The electron affinity, band gap and ionisation energy of films with (010) faces from calculations

We use VASP 6.6.1 with PBE to calculate the electron affinity, band gap and ionisation energy of 14 films with (010) faces. The table shows the results. We first relax all structures with PBEsol and then carry out the calculations on them.

| crystal | crystal structure | film | electron affinity (eV) | band gap (eV) | ionisation energy (eV) |
|---|---|---|---|---|---|
| Sr2Si(010) | Pnma | 10.2 Å | 2.5 | 0.170 | 2.6 |
| AlInCu2O4(010) | C2/m | 7.6 Å | 4.2 | 0.307 | 4.5 |
| Ge3Sn3Te3SeS2(010) | Cm | 18.6 Å | 4.0 | 0.525 | 4.5 |
| Ge3Sn2Te3Se2(010) | Cm | 8.3 Å | 4.0 | 0.533 | 4.5 |
| Si2Ge3Sn(010) | Imm2 | 12.1 Å, H-capped | 3.6 | 0.610 | 4.2 |
| ScAlN2(010) | C2/m | 7.6 Å | 3.1 | 0.703 | 3.8 |
| Al2GaAs3(010) | Imm2 | 18.1 Å | 4.2 | 0.931 | 5.1 |
| ZnCd2SeS2(010) | Imm2 | 18.2 Å | 4.3 | 1.377 | 5.7 |
| NbGaO4(010) | Cmmm | 10.0 Å | 5.5 | 1.722 | 7.2 |
| NaLiS2(010) | C2/m | 4.6 Å | 3.3 | 1.900 | 5.2 |
| SiGe(010) | Ama2 | 5.5 Å, H-capped | 3.3 | 1.947 | 5.2 |
| TaNbO5(010) | Cm | 9.6 Å | 4.0 | 2.101 | 6.1 |
| GaAlN2(010) | Pmc2_1 | 5.4 Å | 3.5 | 2.315 | 5.8 |
| SiO2(010) | Pna2_1 | 10.6 Å | 4.2 | 3.770 | 8.0 |

As a rule, the table shows a larger band gap for crystals whose ionisation energy is higher. Compared with ScAlN2(010), AlInCu2O4(010) goes against the trend. It has a higher ionisation energy, 4.5 eV instead of 3.8 eV, and still its band gap of 0.307 eV is smaller than the 0.703 eV of ScAlN2(010). The highest ionisation energy we find is that of SiO2(010), 8.0 eV, and the lowest ionisation energy is that of Sr2Si(010), 2.6 eV.